## Computed density and volume per atom for crystals that contain titanium

We calculated the density and volume per atom of 12 crystals that contain titanium with PBE, using SIESTA, and list them in the following table. The listed mean atomic mass derives from composition alone, not from the calculations. PBE typically overestimates volumes by a small amount, so the densities are slightly underestimated. Calculations of this kind do not show whether all of these crystals can be made. Some of them exist only on paper.

```
crystal         structure  density (g/cm³)  mean atomic mass (u)  volume per atom (Å³)
TiSi3O8               R3m              1.9                    22                 19.29
TiVSi        half-Heusler              3.9                    42                 18.19
TiO2               P2_1/c              4.4                    27                  9.95
Ti5NiPd2Si8            Pm              5.2                    46                 14.66
BaSrTi2O6            P4mm              5.4                    42                 12.78
TiCoSi               Pnma              5.7                    45                 13.08
Ti3TaSi3Ge             Pm              6.5                    60                 15.44
TiWO4                  Pc              7.9                    49                 10.30
TiTa3O8              P2/m              8.5                    60                 11.72
TiRePb2O6           Fm-3m              9.7                    74                 12.76
HfTiN2             P4/mmm              9.7                    64                 10.85
TiNbWN3              Imm2              9.9                    61                 10.29
```

In most cases, the higher the density, the higher the mean atomic mass. Exceptions exist. One is TiNbWN3, whose density of 9.9 g/cm³ is higher than the 9.7 g/cm³ of TiRePb2O6, while its mean atomic mass of 61 u is lower than the 74 u of TiRePb2O6.

Grouping the crystals by whether they contain silicon gives a mean density of 4.6 g/cm³ for the 5 that do and 7.9 g/cm³ for the others. The density is highest for TiNbWN3, at 9.9 g/cm³, and lowest for TiSi3O8, at 1.9 g/cm³.